# The densities of states near the Fermi level of crystals that contain phosphorus

For 6 crystals that contain phosphorus, the densities of states near the Fermi level were calculated with vdW-DF-cx, using SIESTA 5.4.2, and are collected in the table below. Before these calculations, the structures had been relaxed with r2SCAN. Unlike the other columns, the mean atomic mass comes from the formula alone and was not calculated.

| crystal | mean atomic mass (u) | DOS within 0.2 eV of the Fermi level (states/eV per atom) |
|---|---|---|
| TaWMo2P4 (Pmm2) | 85.1 | 0.4 |
| GaIn3P4 (I-43m) | 67.3 | 0.4 |
| AlGaInP3 (I4mm) | 50.7 | 0.3 |
| Mg3Sb2As2P2 (Cmm2) | 58.7 | 0.2 |
| CaCuP (P6_3/mmc) | 44.9 | 0.1 |
| In3BP2N2 (P-4m2) | 55.7 | 0.1 |

On the whole, the density of states near the Fermi level and the mean atomic mass rise together: where the density of states near the Fermi level is higher, the mean atomic mass is mostly higher too. An exception can be seen in AlGaInP3 and Mg3Sb2As2P2. With a density of states near the Fermi level of 0.3 states/eV per atom against 0.2 states/eV per atom, AlGaInP3 has the higher density of states near the Fermi level, and still its mean atomic mass is lower: 50.7 u against 58.7 u for Mg3Sb2As2P2.

Calculations of this kind do not show whether all of these crystals can be made, and some of them exist only on paper.